Here we compare maximum atomic spin moment, formation energy and volume per atom for 7 crystals of three elements. The values come from calculations with PBE, run in VASP 6.6.1. The formula fixes the mean atomic mass. It is not an output of the calculations.

| crystal | structure | max. spin moment of an atom (μB) | formation energy (eV/atom) | mean atomic mass (u) | volume per atom (Å³) |
|---|---|---|---|---|---|
| VMnB3 | Cmcm | 1.8 | −0.660 | 28 | 8.04 |
| MgCoO2 | Ama2 | 2.5 | −1.629 | 29 | 12.58 |
| Li2Co3B2 | Pbam | 0.0 | −0.233 | 30 | 9.10 |
| LiNiP2 | P2_1/c | 0.0 | −0.499 | 32 | 14.10 |
| MnNiO2 | P4/mmm | 4.1 | −0.956 | 36 | 10.00 |
| V12AlGe3 | Pmmm | 0.0 | −0.282 | 54 | 13.61 |
| NiPdBi2 | Amm2 | 0.0 | −0.098 | 146 | 20.69 |

NiPdBi2 has the highest formation energy in the table, at −0.098 eV/atom. MgCoO2 has the lowest formation energy, at −1.629 eV/atom. There is a tendency here. Crystals with a higher formation energy mostly show a smaller maximum atomic spin moment. Take MnNiO2 and MgCoO2. MnNiO2 has the higher formation energy, −0.956 eV/atom against −1.629 eV/atom. But its maximum atomic spin moment is larger, 4.1 μB against 2.5 μB.